Below are 11 point defects in crystals that contain silicon. For each one, the table shows the maximum atomic spin moment and maximum shift of a host atom that come out of our r2SCAN calculations in VASP.

| crystal | crystal structure | defect | max. spin moment of an atom (μB) | max. shift of a host atom (Å) |
|---|---|---|---|---|
| Mg8SiGe3 | Pm-3m | Ge interstitial, cell of 25 atoms | 0.0 | 0.05 |
| Si3N4 | I-43d | N vacancy, cell of 27 atoms | 0.1 | 0.07 |
| SiGe | zinc blende | Ge vacancy, cell of 31 atoms | 0.1 | 0.15 |
| Si3GeSn2N8 | Pm | H interstitial, cell of 29 atoms | 0.2 | 0.52 |
| Si2GeN4 | P1 | N vacancy (site 8 of 16), cell of 27 atoms | 0.2 | 0.41 |
| NaSi2N3 | Cmc2_1 | N vacancy (5-fold site), cell of 35 atoms | 0.2 | 0.13 |
| TiSi4C5 | Cm | Si vacancy (site 4 of 4), cell of 29 atoms | 0.3 | 0.29 |
| Si5C3 | P-43m | C interstitial, cell of 33 atoms | 0.4 | 0.69 |
| SiGe2Sn3N8 | Imm2 | Sn vacancy (4-fold site), cell of 27 atoms | 0.4 | 0.56 |
| Si3Sn3N8 | C2 | Sn vacancy (site 2 of 2), cell of 27 atoms | 0.6 | 0.22 |
| MgSiP2O8 | Amm2 | P vacancy (site 1 of 2), cell of 23 atoms | 0.8 | 0.65 |

The P vacancy in MgSiP2O8 has the largest maximum atomic spin moment in the table, 0.8 μB, and the Ge interstitial in Mg8SiGe3 has the smallest, 0.0 μB. Maximum atomic spin moment and maximum shift of a host atom tend to move together here: a larger maximum atomic spin moment usually comes with a larger maximum shift of a host atom. Not every pair follows it. The Sn vacancy in Si3Sn3N8 has a maximum atomic spin moment of 0.6 μB and the H interstitial in Si3GeSn2N8 one of 0.2 μB, but the maximum shift of a host atom of the Sn vacancy in Si3Sn3N8 is 0.22 Å, which is smaller than the 0.52 Å of the H interstitial in Si3GeSn2N8. The 5 crystals that contain germanium have a mean maximum atomic spin moment of 0.2 μB, and the others have one of 0.4 μB.